### Elastic constant C11, elastic constant C44, Debye temperature and Poisson's ratio across crystals of space group P-62m

I ran PET-MAD-S 1.6 calculations in UPET for 8 crystals of space group P-62m, and the table collects their elastic constant C11, elastic constant C44, Debye temperature and Poisson's ratio.

```
crystal     C11 (GPa)  C44 (GPa)  elastic Debye temperature (K)  Poisson's ratio
Rb5CuSe3           29        3.9                          131.6            0.293
Ga2InAg3C3        208       25.6                          350.4            0.299
ScTi5             120       25.8                          302.1            0.379
Ca3Ag3As2P        114       41.8                          321.9            0.243
Sc6VTe2           104       50.9                          311.9            0.262
ScIrAs            253       56.5                          326.2            0.316
YAgSi             143       62.4                          352.3            0.244
Ta3V7C6           463       93.0                          547.2            0.279
```

As a rule, the higher the Debye temperature, the higher the elastic constant C11, although the trend is not strict. YAgSi does not fit the trend. Compared with ScIrAs, its Debye temperature is higher (352.3 K against 326.2 K), while its elastic constant C11 is lower (143 GPa against 253 GPa). Debye temperature ranges from 131.6 K for Rb5CuSe3 up to 547.2 K for Ta3V7C6.